Computed band gap, ionisation energy, surface energy and electron affinity, films that contain gallium

Listed below are 11 films that contain gallium with their band gap, ionisation energy, surface energy and electron affinity. All values were calculated with r2SCAN, using VASP 6.6.1.

| crystal | crystal structure | film | band gap (eV) | ionisation energy (eV) | surface energy (J/m²) | electron affinity (eV) |
|---|---|---|---|---|---|---|
| GaInTe2(11-20) | R-3m | 4.3 Å | 0.80 | 5.49 | 0.153 | 4.69 |
| AgGaS2(110) | I-42d | 18.0 Å | 1.89 | 6.15 | 0.457 | 4.27 |
| GaInAs2(11-20) | P3m1 | 10.4 Å | 1.27 | 5.25 | 0.488 | 3.98 |
| AlGa2SbAs2(100) | I-4m2 | 4.1 Å | 1.36 | 5.11 | 0.554 | 3.76 |
| Ga2BSbAs2(11-20) | P3m1 | 3.9 Å | 1.56 | 5.36 | 0.592 | 3.80 |
| Al2Ga3InSb6(010) | Cm | 6.6 Å | 0.26 | 4.93 | 0.616 | 4.67 |
| GaAlAs2(11-20) | R3m | 4.0 Å | 2.08 | 5.71 | 0.633 | 3.63 |
| GaP(10-10) | wurtzite | 10.0 Å | 1.67 | 5.46 | 0.785 | 3.79 |
| Al2Ga3As5(100) | I-4m2 | 6.0 Å | 0.55 | 5.40 | 0.827 | 4.85 |
| GaCuO2(11-20) | R-3m | 4.5 Å | 0.87 | 4.75 | 1.273 | 3.88 |
| MgGa2SiN4(100) | I-42m | 9.1 Å | 0.36 | 6.09 | 3.537 | 5.72 |

At the top of the range in electron affinity stands MgGa2SiN4(100), with 5.72 eV. At the bottom stands GaAlAs2(11-20), with 3.63 eV. Broadly, as the electron affinity rises here, the band gap falls. AgGaS2(110) and AlGa2SbAs2(100) are an exception. The electron affinity of AgGaS2(110), 4.27 eV, exceeds that of AlGa2SbAs2(100), 3.76 eV, yet the band gap of AgGaS2(110) is larger: 1.89 eV against 1.36 eV. Al2Ga3As5(100) and Al2Ga3InSb6(010) give one more counter-example. With the larger electron affinity of the two, 4.85 eV against 4.67 eV, Al2Ga3As5(100) still has the larger band gap: 0.55 eV against 0.26 eV.